Calculated defect formation energy, outward shift of the neighbours and maximum shift of a host atom of germanium vacancies

Below are 13 germanium vacancies. The defect formation energy, outward shift of the neighbours and maximum shift of a host atom shown for them are PBEsol results from GPAW 26.7.0.

| crystal | crystal structure | defect | defect formation energy (eV) | mean outward shift of neighbours (Å) | max. shift of a host atom (Å) |
|---|---|---|---|---|---|
| Ge4Sn | Imm2 | Ge vacancy (site 5 of 5), cell of 29 atoms | 2.080 | -0.48 | 0.56 |
| Si2Ge5Sn | P3m1 | Ge vacancy (next to 4 Si), cell of 31 atoms | 2.343 | -0.60 | 2.04 |
| TiPtGe | I-4m2 | Ge vacancy, +0.8% biaxial strain in the (001) plane, cell of 23 atoms | 4.121 | 0.03 | 0.04 |
| Ge3N4 | P31c | Ge vacancy (site 1 of 2), cell of 27 atoms | 9.209 | 0.09 | 0.55 |
| Si2GeC | Pm | Ge vacancy (site 3 of 3), cell of 23 atoms | 1.030 | -0.25 | 0.44 |
| V6GaGe | Pm-3 | Ge vacancy, cell of 31 atoms | 4.675 | 0.01 | 0.04 |
| Si2GeN4 | Cc | Ge vacancy, cell of 27 atoms | 8.587 | 0.00 | 0.11 |
| SiGe | Imm2 | Ge vacancy (next to 3 Ge and 1 Si), cell of 31 atoms | 2.612 | -0.25 | 0.40 |
| Ge7Pb | P3m1 | Ge vacancy (site 3 of 7), cell of 31 atoms | 0.204 | -0.43 | 0.45 |
| Si7Ge | Cm | Ge vacancy, cell of 31 atoms | 2.691 | 0.15 | 0.80 |
| Ge | diamond | Ge vacancy, cell of 53 atoms | 2.133 | -0.43 | 0.43 |
| Si2Ge | I-4m2 | Ge vacancy, cell of 29 atoms | 3.401 | -0.45 | 0.55 |
| ZnGeP2 | I-42d | Ge vacancy, cell of 31 atoms | 4.105 | -0.22 | 0.23 |

Put the outward shift of the neighbours next to the defect formation energy. Where the outward shift of the neighbours is larger, the defect formation energy is mostly higher as well. The Ge vacancy in Si7Ge and the Ge vacancy in Si2GeN4 break the pattern. The outward shift of the neighbours of the Ge vacancy in Si7Ge is larger: 0.15 Å against 0.00 Å. But its defect formation energy is lower: 2.691 eV against 8.587 eV. In the table, the Ge vacancy in Si7Ge has the largest outward shift of the neighbours. That value is 0.15 Å. At the other end sits the Ge vacancy in Si2Ge5Sn, with -0.60 Å.

Each defect is neutral. The energy is for atoms swapped with the pure elements.